# Crystals that contain sodium: band gaps

This table lists the band gaps of 19 crystals that contain sodium, as calculated with PW91 in VASP 6.6.1. The crystal structures had been relaxed with PBEsol before these calculations. Mean atomic masses in the table follow from the formulas and are not results of the calculations.

```
crystal,mean atomic mass (u),band gap (eV)
NaGa2CuO4 (P-6m2),36,0.00
NaScZn4As4 (P2/m),63,0.00
NaZnSb (P4/nmm),70,0.00
NaTaS3 (Amm2),60,0.00
NaSr6LiIr2O12 (R32),51,0.00
Na4IrO4 (I4/m),39,0.00
NaLiBi2O6 (R3),54,0.69
NaS (P-62m),28,0.85
NaScZn4N4 (P2/m),39,0.94
KNaTa2O6 (Pmm2),52,2.25
K2NaLiTa4O12 (Amm2),51,2.32
Na2TaNbO6 (R-3),42,2.32
NaNbO3 (R3c),33,2.72
Na2SnO3 (C2/c),35,2.77
Na4TiP2O9 (Cmme),22,2.87
Na8TiSn3O12 (C2),32,2.90
Na2TiO3 (C2/c),24,3.36
NaZnSiHO4 (P2_12_12_1),23,3.60
Na2Li3F5 (I4/mmm),16,7.09
```

In most cases, the crystals whose band gap is larger have a lower mean atomic mass. Compared with NaGa2CuO4, KNaTa2O6 has the larger band gap (2.25 eV against 0.00 eV), yet its mean atomic mass, at 52 u against 36 u, is higher. NaLiBi2O6 and Na4IrO4 also run against the trend. With 0.69 eV against 0.00 eV, NaLiBi2O6 has the larger band gap, but its mean atomic mass of 54 u is higher than the 39 u found for Na4IrO4.